**Single layers: electron affinity, minimum direct gap and ionisation energy**

We calculated the electron affinity, minimum direct gap and ionisation energy of 7 single layers with r2SCAN, using GPAW 26.7.0, and collected the results in the table below. The geometries come from an earlier relaxation with PBEsol.

```
crystal   electron affinity (eV)  minimum direct gap (eV)  ionisation energy (eV)
Hf2SeS3                    5.115                    1.209                   6.254
CdHgCl4                    4.590                    3.407                   7.997
MoS2                       4.236                    1.910                   6.146
MgBi2Se4                   4.175                    1.662                   5.294
MoSe2                      3.846                    1.667                   5.513
MoTe2                      3.718                    1.281                   4.998
PbSe                       2.950                    1.529                   4.515
```

Looking at the ionisation energy, CdHgCl4 comes out on top with 7.997 eV, and PbSe comes last with 4.515 eV. Crystals with a higher ionisation energy tend to have a larger electron affinity as well, though not in every case. The trend does not hold for CdHgCl4 and Hf2SeS3. The ionisation energy is 7.997 eV for CdHgCl4 and 6.254 eV for Hf2SeS3, while the electron affinity is 4.590 eV for CdHgCl4, which is smaller than the 5.115 eV of Hf2SeS3. The 4 crystals that contain selenium have a mean ionisation energy of 5.394 eV, compared with 6.380 eV for the others.